Using Quantum ESPRESSO and LDA, I worked out the density of states near the Fermi level and Fermi velocity of 10 crystals that contain molybdenum. The results are gathered in the table. I used crystal structures that had already been relaxed with r2SCAN. The mean atomic mass in the table follows from the formula alone, not from any calculation.

```
crystal  structure  mean atomic mass (u)  DOS within 0.2 eV of the Fermi level (states/eV per atom)  mean Fermi velocity (×10⁵ m/s)
LiMoSe2       R-3m                    65                                                      0.777                           3.128
Mo2N          R-3m                    69                                                      0.577                           4.024
CrMoN2       P-3m1                    44                                                      0.675                           4.362
TiMo          Cmmm                    72                                                      1.182                           4.503
Pd2Mo         Immm                   103                                                      0.704                           4.544
TiMoN2        R-3m                    43                                                      0.555                           5.222
NbMoN2        R-3m                    54                                                      0.680                           5.242
NbMoN2       P-3m1                    54                                                      0.400                           5.971
AlMoN2       P-3m1                    38                                                      0.288                           6.171
LiMoO2        R-3m                    34                                                      0.251                           6.604
```

The Fermi velocities range from 3.128 ×10⁵ m/s for LiMoSe2 up to 6.604 ×10⁵ m/s for LiMoO2. As a rule of thumb, the Fermi velocity and the density of states near the Fermi level pull in opposite directions here: where the Fermi velocity is higher, the density of states near the Fermi level tends to be lower. Pd2Mo and Mo2N break the pattern. With 4.544 ×10⁵ m/s, Pd2Mo has the higher Fermi velocity (against 4.024 ×10⁵ m/s for Mo2N), while its density of states near the Fermi level of 0.704 states/eV per atom is higher than the 0.577 states/eV per atom of Mo2N. Nearly equal Fermi velocities need not mean similar densities of states near the Fermi level. TiMo has 4.503 ×10⁵ m/s and 1.182 states/eV per atom, Pd2Mo has 4.544 ×10⁵ m/s and 0.704 states/eV per atom.